**Volumes per atom of crystals of four elements**

The table below gives the volumes per atom of 16 crystals of four elements, calculated with LDA+U in the unnamed code. The mean atomic mass listed here requires no calculation beyond averaging the atomic masses in the formula.

| crystal | structure | volume per atom (Å³) | mean atomic mass (u) |
|---|---|---|---|
| KTi2BiO6 | I-42m | 11.4 | 43.98 |
| HfSiN2O | P2_1 | 15.2 | 50.12 |
| SrCaZr2O6 | P4/mmm | 13.6 | 40.61 |
| SrCaNb2O6 | P4/mmm | 12.5 | 40.95 |
| La2MgSiO6 | R-3 | 10.6 | 42.62 |
| KGe2BiO6 | I-42m | 10.6 | 48.93 |
| ZrTiPb2O6 | P4mm | 13.0 | 64.95 |
| CsLiMoO4 | F-43m | 20.1 | 42.83 |
| Sr4TiSnO8 | C2/m | 13.6 | 46.07 |
| CsLiMoSe4 | F-43m | 43.3 | 78.81 |
| HfTiPb2O6 | P4mm | 12.9 | 73.68 |
| La2MgGeO6 | R-3 | 11.3 | 47.07 |
| MgZnSn6O8 | P1 | 16.4 | 58.12 |
| TiSiN2O | P2_1 | 13.8 | 23.99 |
| ZrSiN2O | P2_1 | 15.3 | 32.66 |
| TaVAl2O8 | I-4 | 9.2 | 34.49 |

In this table the volume per atom and the mean atomic mass vary without any obvious connection to one another. Along the series TiSiN2O 13.8 Å³, ZrSiN2O 15.3 Å³, HfSiN2O 15.2 Å³, in which a single element is replaced by the one below it in the same group, the volume per atom neither rises nor falls consistently.